Calculations with r2SCAN in GPAW yield the effective electron mass and minimum direct gap of 6 crystals of space group Pmmn, which the table collects. The mean atomic mass is not a result of the calculations but follows directly from the formula.

| crystal | mean atomic mass (u) | electron mass (mₑ) | minimum direct gap (eV) |
|---|---|---|---|
| ZrHfO4 | 55.6 | 1.00 | 4.801 |
| V2O5 | 26.0 | 2.76 | 2.345 |
| Cs3AgGe4 | 99.6 | 0.63 | 1.480 |
| Cs3AuGe4 | 110.8 | 0.69 | 1.195 |
| MgZnO2 | 30.4 | 0.30 | 2.965 |
| Cs3CuGe4 | 94.1 | 0.62 | 1.229 |

No crystal here exceeds ZrHfO4 in minimum direct gap, and none falls below Cs3AuGe4. The minimum direct gap and the mean atomic mass mostly move in opposite directions: crystals with a larger minimum direct gap usually show a lower mean atomic mass.

ZrHfO4 and V2O5 go against this tendency: ZrHfO4 has the larger minimum direct gap of the two (4.801 eV against 2.345 eV), yet its mean atomic mass, 55.6 u, is higher than that of V2O5, 26.0 u. The series Cs3CuGe4 1.229 eV, Cs3AgGe4 1.480 eV, Cs3AuGe4 1.195 eV replaces one element by the next one down its group, yet the minimum direct gap rises at some steps and falls at others.